Reading a table of crystals of space group P2/m: density, density of states near the Fermi level, mean nearest-neighbour distance and lattice parameter b

The density, density of states near the Fermi level, mean nearest-neighbour distance and lattice parameter b of 10 crystals of space group P2/m appear in the table that follows. They come from calculations with rVV10, carried out in VASP.

| crystal | density (g/cm³) | DOS within 0.2 eV of the Fermi level (states/eV per atom) | mean nearest-neighbour distance (Å) | b (Å) |
|---|---|---|---|---|
| HfPtTe4 | 8.179 | 0.4 | 2.82 | 4.0883 |
| WMo3 | 12.063 | 0.6 | 2.76 | 4.5172 |
| TiSnSe4 | 5.304 | 0.3 | 2.64 | 3.7376 |
| ZrTiSe4 | 5.180 | 0.2 | 2.63 | 3.7114 |
| NbPtSe4 | 7.149 | 0.6 | 2.60 | 3.7158 |
| PtWSe4 | 8.453 | 0.6 | 2.58 | 3.6215 |
| PtWSe2S2 | 7.767 | 0.6 | 2.50 | 3.5038 |
| VSnAs2Cl2 | 4.727 | 0.6 | 2.49 | 3.3094 |
| IrOsS4 | 7.688 | 0.9 | 2.40 | 3.5351 |
| FePtH4O4 | 5.865 | 0.3 | 1.23 | 3.3865 |

No crystal in the table exceeds the lattice parameter b of WMo3, which is 4.5172 Å, and none falls below that of VSnAs2Cl2, which is 3.3094 Å. Crystals with a larger lattice parameter b tend, on the whole, to have a larger mean nearest-neighbour distance as well. Compare WMo3 with HfPtTe4: WMo3 has the larger lattice parameter b, 4.5172 Å as against 4.0883 Å, and yet its mean nearest-neighbour distance (2.76 Å) is smaller than that of HfPtTe4 (2.82 Å).